For 8 crystals that contain platinum we tabulate the mean nearest-neighbour distance and density. These are computed results, obtained with PET-MAD-S 1.6 using UPET 0.3.1. We include the mean atomic mass for comparison, but it is derived from the formula rather than from the calculations.

```
crystal             mean nearest-neighbour distance (Å)  mean atomic mass (u)  density (g/cm³)
YPt2 (cubic Laves)                               2.8560                159.69           14.280
Pt3IrMo4 (Pmm2)                                  2.7358                145.16           16.048
PtWGe2 (Heusler)                                 2.6934                131.05           14.468
PtSn2 (Pnnm)                                     2.6861                144.17           10.323
GaPt (P2_13)                                     2.6051                132.40           14.725
NiPtSiGe (Pmc2_1)                                2.3417                 88.62           10.363
CoPtW2P2 (Pmn2_1)                                2.2510                113.94           14.271
Na2PtO3 (Fddd)                                   2.1285                 48.18            7.219
```

The largest mean nearest-neighbour distance in the table belongs to YPt2, at 2.8560 Å, and the smallest to Na2PtO3, at 2.1285 Å. There is a tendency, rather than a strict rule, for a larger mean nearest-neighbour distance to accompany a higher mean atomic mass. The trend does not hold for PtWGe2 and PtSn2. Although the mean nearest-neighbour distance of PtWGe2 is larger (2.6934 Å against 2.6861 Å), its mean atomic mass of 131.05 u is lower than the 144.17 u of PtSn2.